Below are 15 crystals of space group P2/m that contain tellurium with their density, lattice parameter a and lattice parameter b. All values were calculated with LDA using SIESTA 5.4.2.

```
crystal         density (g/cm³)  a (Å)  b (Å)
LiInBi4Sb4Te14            7.257  7.443  4.312
ScSbTe3                   6.119  7.231  4.130
ZrSnTe4                   6.710  6.271  3.893
LiInBi8Te14               7.853  7.501  4.356
HfPtTe4                   9.174  6.140  3.965
ScSbTeSe2                 5.656  7.004  3.989
NiPdTe2Se2                7.787  5.027  3.707
InSbTe3                   6.752  7.380  4.258
SbAsTeSe2                 6.161  6.991  4.020
NbCrTe4                   7.304  6.273  3.678
ZrTiTe2Se2                6.173  6.297  3.679
BiSbTeSe2                 7.108  7.260  4.182
CoPdTe2Se2                7.775  5.198  3.562
PtSnTe4                   8.475  5.404  4.139
PdPtTe2Se2                8.996  5.052  3.866
```

LiInBi8Te14 comes out on top for lattice parameter a with 7.501 Å, while NiPdTe2Se2 sits at the bottom with 5.027 Å. In most cases, the crystals with a larger lattice parameter a also show a larger lattice parameter b. Compare ZrTiTe2Se2 with PtSnTe4. Although the lattice parameter a of ZrTiTe2Se2 is larger (6.297 Å against 5.404 Å), its lattice parameter b is smaller, at 3.679 Å against 4.139 Å. On average, the lattice parameter a is 5.092 Å for the 3 crystals that contain palladium and 6.766 Å for the rest. Keep in mind that these results say nothing about whether each crystal can be made. Some are known only from calculations.